Runs in VASP with PBEsol gave the elastic constant C44, elastic constant C12, elastic constant C13 and maximum zone-centre phonon frequency without LO shift of the 16 crystals of space group R3m that contain oxygen listed in the table.

```
crystal    C44 (GPa)  C12 (GPa)  C13 (GPa)  max. phonon at Γ, no LO shift (cm⁻¹)
ScInO3          56.9        178       88.6                                   597
LiBrO3           4.2         27       -3.8                                   799
MgZn2CdO4       24.8         95       89.2                                   596
AlInO3         105.3        156      132.1                                   648
Zn3CdO4         17.7        103       97.4                                   568
Li2Mg2CO        68.4         47       46.2                                   616
MgAlInO4        69.8        132      115.3                                   704
LiCoSeO          2.7         54       18.1                                   400
YAsO3           19.0         99       51.1                                   730
ScInCdO4        25.9        138       96.5                                   575
CsNO3            5.1         13       10.9                                  1373
RbClO3          11.3         13       12.2                                   899
Al2CO           70.3        142       72.2                                   767
BaSrTi2O6       56.5         93       62.7                                   793
CsBrO3          10.2         12        9.9                                   776
GaAsO3           8.8        125       33.3                                   746
```

Of the crystals in the table, ScInO3 had the highest elastic constant C12 (178 GPa) and CsBrO3 the lowest elastic constant C12 (12 GPa). A higher elastic constant C13 tended to go with a higher elastic constant C12 in this table. Zn3CdO4 and Al2CO were one exception. Although Zn3CdO4 had the higher elastic constant C13 (97.4 GPa, against 72.2 GPa for Al2CO), its elastic constant C12 of 103 GPa was lower than the 142 GPa of Al2CO. ScInO3 and MgZn2CdO4 had nearly the same elastic constant C13 (88.6 GPa and 89.2 GPa) but clearly different values of elastic constant C12 (178 GPa and 95 GPa). Mean elastic constant C12: 151 GPa for the 4 crystals that contain indium, 69 GPa for the others.